**Band gaps of crystals that contain fluorine**

For 10 crystals that contain fluorine, the band gaps were calculated with HSE06@PBE, using GPAW. The values are given in the table below. All calculations were performed on structures previously relaxed with PBE+D3(BJ). The mean atomic mass in the table is not a result of the calculations but follows from the formula.

| crystal | structure | band gap (eV) | mean atomic mass (u) |
|---|---|---|---|
| MgF2 | CdI2 type | 8.999 | 20.8 |
| AsH4F | P6_3mc | 5.907 | 16.3 |
| LiLuH2F2 | R3m | 5.390 | 37.0 |
| CdPtF6 | R-3m | 4.475 | 52.7 |
| TaAsF8 | Cmmm | 4.275 | 40.8 |
| BiPF10 | P-1 | 3.925 | 35.8 |
| BrF3 | Cmc2_1 | 3.759 | 34.2 |
| Li2AuF5 | Cmcm | 3.188 | 38.2 |
| AgAsNF | R3m | 1.746 | 53.9 |
| LuAgNF | R3m | 1.716 | 79.0 |

The band gap ranges from 1.716 eV for LuAgNF to 8.999 eV for MgF2. For most entries, a higher mean atomic mass is accompanied by a smaller band gap. This does not hold for CdPtF6 and BrF3. The mean atomic mass of CdPtF6 is higher (52.7 u against 34.2 u), but its band gap is larger (4.475 eV against 3.759 eV).